The density and band gap of 8 crystals of two elements were obtained from r2SCAN calculations performed with the unnamed code and are collected in the table.

```
crystal,density (g/cm³),band gap (eV)
SiO2 (R32),2.1,6.4
BN (R3m),2.2,4.8
MgO2 (R-3m),3.1,3.2
TiSi (Pnma),4.3,0.0
CdTe (Imm2),5.7,1.1
WTe2 (P6_3/mmc),8.9,1.1
WSi2 (cubic Laves),10.3,0.0
Ni3Bi (Cu3Au type),11.8,0.0
```

Where the band gap is larger, the density is mostly lower. A departure from this tendency is seen for WTe2 and TiSi. Although the band gap of WTe2 (1.1 eV) is larger than that of TiSi (0.0 eV), its density is higher, at 8.9 g/cm³ against 4.3 g/cm³.